The table below lists the formation energy and Fermi velocity of 16 crystals that contain gold, all calculated with PBEsol in GPAW.

| crystal | structure | formation energy (eV/atom) | mean Fermi velocity (×10⁵ m/s) |
|---|---|---|---|
| AgAuPd2 | Pmm2 | -0.0454 | 5.190 |
| LiMgAuSn | F-43m | -0.4563 | 7.970 |
| InAgAu2 | P3m1 | -0.0105 | 10.406 |
| AuGe2 | fluorite | 0.0473 | 8.649 |
| AlAuSe2 | P3m1 | -0.2867 | 2.517 |
| AlCuAu2 | I-4m2 | -0.2832 | 9.329 |
| AlCu2Au | Pmmm | -0.1947 | 9.508 |
| AuIr | CsCl type | 0.6527 | 3.610 |
| InAu3 | I4/mmm | -0.1508 | 10.827 |
| LuAlAu | half-Heusler | -0.5955 | 2.474 |
| Au3Pd | I4/mmm | -0.0674 | 9.135 |
| AgAu2 | P-3m1 | -0.0340 | 12.836 |
| MnAu3 | Cmmm | 0.0772 | 5.814 |
| AgAu2Bi | F-43m | 0.0964 | 9.940 |
| Co2AuSn | P4/mmm | 0.0924 | 2.050 |
| LuScGaAu | F-43m | -0.7170 | 3.882 |

Among all entries, the highest Fermi velocity is found for AgAu2 and the lowest Fermi velocity for Co2AuSn, with values of 12.836 ×10⁵ m/s and 2.050 ×10⁵ m/s respectively. No clear relation between the Fermi velocity and the formation energy is apparent in this table. Averaged over the 4 crystals that contain silver, the Fermi velocity is 9.593 ×10⁵ m/s, compared with 6.314 ×10⁵ m/s for the others.